# Minimum optical phonon frequency, longitudinal speed of sound and Debye temperature for a set of crystals of four elements

For 10 crystals of four elements, the minimum optical phonon frequency, longitudinal speed of sound and Debye temperature were calculated with PBE+D4 using CP2K 2026.2. The values are given below.

| crystal | structure | min. optical phonon at Γ (cm⁻¹) | longitudinal speed of sound (km/s) | elastic Debye temperature (K) |
|---|---|---|---|---|
| BaInIO2 | Cmcm | 53 | 3.236 | 195.3 |
| Al3BSb2As2 | Amm2 | 44 | 5.327 | 352.4 |
| AlBBiAs | P3m1 | 57 | 4.730 | 331.9 |
| In4SbAsP2 | P-4m2 | 50 | 4.133 | 238.8 |
| Al3InSb2As2 | Amm2 | 34 | 4.711 | 289.4 |
| AlIn2AsP2 | P3m1 | 43 | 5.066 | 316.4 |
| Zn3HgSe2S2 | P3m1 | 27 | 4.101 | 241.3 |
| CdHgTeS | Pmm2 | 24 | 3.089 | 140.7 |
| In3SbAsP | Cm | 41 | 3.997 | 230.8 |
| Al3SbAsP | Cm | 76 | 5.822 | 379.7 |

The lowest longitudinal speed of sound is obtained for CdHgTeS (3.089 km/s) and the highest longitudinal speed of sound for Al3SbAsP (5.822 km/s). On the whole, Debye temperature increases along with longitudinal speed of sound: where the longitudinal speed of sound is higher, the Debye temperature is usually higher too.

An exception is found for In4SbAsP2 and Zn3HgSe2S2: In4SbAsP2 has the higher longitudinal speed of sound of the two (4.133 km/s against 4.101 km/s), yet its Debye temperature is lower (238.8 K against 241.3 K). Of the crystals listed, 5 contain aluminium. Their mean longitudinal speed of sound is 5.131 km/s, against 3.711 km/s for the remainder.